The table below lists the density and Fermi velocity of 15 crystals of space group P3m1. All values were calculated with PBE using GPAW 26.7.0.

```json
[
  {"crystal": "AlFePN", "density (g/cm³)": 3.5, "mean Fermi velocity (×10⁵ m/s)": 2.73},
  {"crystal": "ZrSiGe2", "density (g/cm³)": 4.4, "mean Fermi velocity (×10⁵ m/s)": 2.02},
  {"crystal": "AlFeAsN", "density (g/cm³)": 4.5, "mean Fermi velocity (×10⁵ m/s)": 2.96},
  {"crystal": "GaCuSe2", "density (g/cm³)": 5.2, "mean Fermi velocity (×10⁵ m/s)": 2.46},
  {"crystal": "Mn2TeO", "density (g/cm³)": 5.5, "mean Fermi velocity (×10⁵ m/s)": 2.56},
  {"crystal": "AlFeSbN", "density (g/cm³)": 5.6, "mean Fermi velocity (×10⁵ m/s)": 5.01},
  {"crystal": "AlInBiAs", "density (g/cm³)": 5.7, "mean Fermi velocity (×10⁵ m/s)": 3.27},
  {"crystal": "CoCuSe2", "density (g/cm³)": 5.8, "mean Fermi velocity (×10⁵ m/s)": 3.38},
  {"crystal": "NbVSi", "density (g/cm³)": 5.9, "mean Fermi velocity (×10⁵ m/s)": 4.19},
  {"crystal": "Al2CuAg", "density (g/cm³)": 6.0, "mean Fermi velocity (×10⁵ m/s)": 8.58},
  {"crystal": "CrMoC", "density (g/cm³)": 7.9, "mean Fermi velocity (×10⁵ m/s)": 4.16},
  {"crystal": "MoSnPbC", "density (g/cm³)": 8.4, "mean Fermi velocity (×10⁵ m/s)": 4.45},
  {"crystal": "AgPd", "density (g/cm³)": 10.8, "mean Fermi velocity (×10⁵ m/s)": 4.24},
  {"crystal": "AuPdSnBi", "density (g/cm³)": 11.1, "mean Fermi velocity (×10⁵ m/s)": 8.90},
  {"crystal": "InAg2Au", "density (g/cm³)": 11.3, "mean Fermi velocity (×10⁵ m/s)": 11.10}
]
```

The Fermi velocity ranges from 2.02 ×10⁵ m/s for ZrSiGe2 to 11.10 ×10⁵ m/s for InAg2Au. The Fermi velocity tends to be higher where the density is higher. The tendency does not hold for CrMoC and AlFeSbN. Here CrMoC has the higher density (7.9 g/cm³, against 5.6 g/cm³ for AlFeSbN), but its Fermi velocity, 4.16 ×10⁵ m/s, is lower than the 5.01 ×10⁵ m/s found for AlFeSbN. For NbVSi and Al2CuAg the density is practically the same, 5.9 g/cm³ against 6.0 g/cm³. The Fermi velocity, however, is 4.19 ×10⁵ m/s in the one case and 8.58 ×10⁵ m/s in the other. Of the crystals listed, 3 contain silver. Their mean Fermi velocity is 7.97 ×10⁵ m/s, against 3.84 ×10⁵ m/s for the others.